Table: maximum gap near the Fermi level, distance to the site's neighbours and change in volume per atom of point defects in crystals that contain titanium

For 9 point defects in crystals that contain titanium, the maximum gap near the Fermi level, distance to the site's neighbours and change in volume per atom were calculated with PBEsol using Quantum ESPRESSO, and the results are collected in the table below.

<table>
<tr><th>crystal</th><th>crystal structure</th><th>defect</th><th>max. gap near the Fermi level (eV)</th><th>mean distance to neighbours (Å)</th><th>change in volume (%)</th></tr>
<tr><td>TiC</td><td>zinc blende</td><td>12.5% N</td><td>0.335</td><td>2.00</td><td>-1.34</td></tr>
<tr><td>TiMnO3</td><td>R3c</td><td>Cr-doped, cell of 40 atoms</td><td>0.582</td><td>1.99</td><td>-0.77</td></tr>
<tr><td>TiO2</td><td>P4_2/mnm</td><td>12.5% Pd</td><td>0.630</td><td>2.00</td><td>0.59</td></tr>
<tr><td>TiGeO4</td><td>Cmmm</td><td>12.5% In</td><td>1.321</td><td>2.10</td><td>2.12</td></tr>
<tr><td>SrTiO3</td><td>I4/mcm</td><td>4.17% Br</td><td>2.016</td><td>2.38</td><td>4.52</td></tr>
<tr><td>PbTiO3</td><td>P4mm</td><td>25% Sc</td><td>2.018</td><td>2.04</td><td>3.53</td></tr>
<tr><td>HfTiPb2O6</td><td>Pmm2</td><td>8.33% F</td><td>2.469</td><td>2.08</td><td>0.41</td></tr>
<tr><td>Sr2ZrTiO6</td><td>I4/m</td><td>Cl-doped, cell of 30 atoms</td><td>2.769</td><td>2.43</td><td>3.83</td></tr>
<tr><td>HfTiO4</td><td>C2</td><td>5% F</td><td>2.772</td><td>2.20</td><td>0.36</td></tr>
</table>

Crystals with a larger distance to the site's neighbours tend to have a larger maximum gap near the Fermi level as well, although the trend is not perfect. Compare TiGeO4 with 12.5% In with PbTiO3 with 25% Sc: TiGeO4 with 12.5% In has the larger distance to the site's neighbours (2.10 Å against 2.04 Å) but the smaller maximum gap near the Fermi level (1.321 eV against 2.018 eV). The largest maximum gap near the Fermi level here is that of HfTiO4 with 5% F, 2.772 eV, and the smallest is found for TiC with 12.5% N, 0.335 eV.